## Maximum gap near the Fermi level and maximum shift of a host atom of point defects in crystals that contain tungsten: calculated values

This table contains 9 point defects in crystals that contain tungsten. Their maximum gap near the Fermi level and maximum shift of a host atom were computed in VASP with r2SCAN.

| crystal | crystal structure | defect | max. gap near the Fermi level (eV) | max. shift of a host atom (Å) |
|---|---|---|---|---|
| W2MoS6 | – | Mo vacancy, sheet, cell of 35 atoms | 0.61 | 0.1 |
| WTeS | – | S vacancy, sheet, cell of 35 atoms | 0.91 | 0.1 |
| WMoO6 | P4/n | Mo-on-W antisite, cell of 32 atoms | 1.03 | 0.0 |
| MnWO4 | P2/c | W vacancy, cell of 23 atoms | 0.35 | 0.4 |
| HfWO5 | C2/m | Hf interstitial, cell of 29 atoms | 2.39 | 0.8 |
| Ba2ZnWO6 | Fm-3m | Zn-on-Ba antisite, cell of 30 atoms | 2.92 | 0.7 |
| SrWO4 | I4_1/a | W vacancy, cell of 23 atoms | 2.01 | 0.6 |
| Ba2CdWO6 | Fm-3m | O vacancy, cell of 29 atoms | 1.42 | 0.7 |
| WO3 | Cmcm | O vacancy (next to 1 W), cell of 31 atoms | 1.53 | 0.4 |

- Crystals with a larger maximum gap near the Fermi level tend to have a larger maximum shift of a host atom as well.
- One exception is given by the Mo-on-W antisite in WMoO6, whose maximum gap near the Fermi level (1.03 eV) is larger than that of the W vacancy in MnWO4 (0.35 eV) while its maximum shift of a host atom (0.0 Å) is smaller than that of the W vacancy in MnWO4 (0.4 Å).
- For the Hf interstitial in HfWO5 a maximum shift of a host atom of 0.8 Å was obtained, the largest in the set, and for the Mo-on-W antisite in WMoO6 one of 0.0 Å, the smallest.